**Table of band gaps for crystals of space group C2/c**

Below are the band gaps of 10 crystals of space group C2/c. The values come from r2SCAN calculations done in VASP, not from measurement. The relaxation of the structures was carried out with PBE, before the calculations reported here. Keep in mind that the mean atomic mass comes from the formula alone, not from the calculations.

\begin{tabular}{lrr}
\hline
crystal & band gap (eV) & mean atomic mass (u) \\
\hline
Al2SiO5 & 6.3 & 20 \\
NaAlSi2O6 & 6.0 & 20 \\
ZnH2SeO5 & 3.3 & 25 \\
KSbS2 & 1.8 & 56 \\
InAuO3 & 1.4 & 72 \\
ScAuO3 & 1.3 & 58 \\
AgAsO3 & 1.1 & 46 \\
TaBiSe4 & 0.7 & 118 \\
HfTaMoC3 & 0.0 & 82 \\
LiAuSe2 & 0.0 & 90 \\
\hline
\end{tabular}

Splitting the table helps here: 6 crystals contain oxygen, with a mean band gap of 3.2 eV, while the other crystals average 0.6 eV. As a rule, the mean atomic mass tends to be lower where the band gap is larger. Compare InAuO3 and AgAsO3: InAuO3 has a larger band gap, 1.4 eV against 1.1 eV, and still its mean atomic mass of 72 u is higher than the 46 u of AgAsO3. Keep in mind that a calculation like this cannot tell whether each of these crystals can be made, and some are known only on paper.